The table below lists the band gap and ionisation energy of 12 films that contain indium, which I calculated with LAK in VASP. The structures were relaxed beforehand with r2SCAN, not with the method used here.

| crystal | crystal structure | film | band gap (eV) | ionisation energy (eV) |
|---|---|---|---|---|
| In3SbAsP(100) | Imm2 | 6.5 Å | 0.50 | 4.88 |
| GaIn4As5(11-20) | R3m | 6.4 Å | 0.83 | 5.20 |
| InSb(110) | zinc blende | 13.8 Å | 0.88 | 4.70 |
| InAs(110) | zinc blende | 17.2 Å | 0.99 | 5.17 |
| InAlN2(11-20) | R3m | 9.9 Å | 1.32 | 5.33 |
| InAgSe2(110) | I-42d | 8.6 Å | 1.60 | 5.92 |
| Sc3InN4(100) | I4/mmm | 4.5 Å | 1.66 | 4.12 |
| In2O3(0001) | R-3c | 4.9 Å | 1.69 | 5.75 |
| Al3GaInP5(11-20) | R3m | 7.8 Å | 1.97 | 5.95 |
| AlInSbP(11-20) | P3m1 | 4.2 Å | 2.04 | 5.58 |
| Al2GaIn2P5(11-20) | R3m | 4.0 Å | 2.53 | 6.06 |
| NbInO4(001) | P2/c | 10.3 Å | 3.23 | 7.08 |

NbInO4(001) has the largest band gap in the table, 3.23 eV, and In3SbAsP(100) has the smallest band gap, 0.50 eV. Sorting by ionisation energy roughly sorts by band gap too, since higher ionisation energies tend to come with larger band gaps. One pair that does not fit is GaIn4As5(11-20) (ionisation energy 5.20 eV, band gap 0.83 eV) and Sc3InN4(100) (ionisation energy 4.12 eV, band gap 1.66 eV). The ionisation energy of GaIn4As5(11-20) is higher, and still its band gap is smaller. Averaged over the 3 crystals that contain arsenic, the band gap is 0.77 eV. For the rest it is 1.88 eV.